## Calculated mean nearest-neighbour distance and elastic constant C33 of crystals that contain tellurium

Using VASP with PBE+D3(BJ), I calculated the mean nearest-neighbour distance and elastic constant C33 of 8 crystals that contain tellurium, and these are the values.

```
crystal            mean nearest-neighbour distance (Å)  C33 (GPa)
MoTeS (P6_3mc)                                   2.515         80
WMoTe4 (P-6m2)                                   2.720         69
InTe (R3m)                                       2.825         33
YTeCl (P6_3mc)                                   2.853         16
Bi2Sb2Te3S3 (R3m)                                2.860         46
BiPTe2Se (R3m)                                   2.865         52
ZrSnTe4 (P-3m1)                                  2.923         46
LaTeCl (P6_3mc)                                  3.001         66
```

There is no clear pattern connecting the mean nearest-neighbour distance with the elastic constant C33 in these data.